**Band gap and effective hole mass across crystals of space group C2/m**

For 6 crystals of space group C2/m, we calculated the band gap and effective hole mass with mBJ, using VASP 6.6.1, and collect the results here. The structures had been relaxed beforehand with LDA.

| crystal | band gap (eV) | hole mass (mₑ) |
|---|---|---|
| SiGePb2O8 | 1.2 | 3.4 |
| Li2MnO3 | 3.6 | 2.9 |
| Zr2SiGeO8 | 2.8 | 2.1 |
| Hf2SiGeO8 | 3.6 | 2.0 |
| SiGeSn2O8 | 3.4 | 1.7 |
| Sc3Al2InN6 | 2.2 | 0.7 |

No clear link between band gap and effective hole mass appears in these data.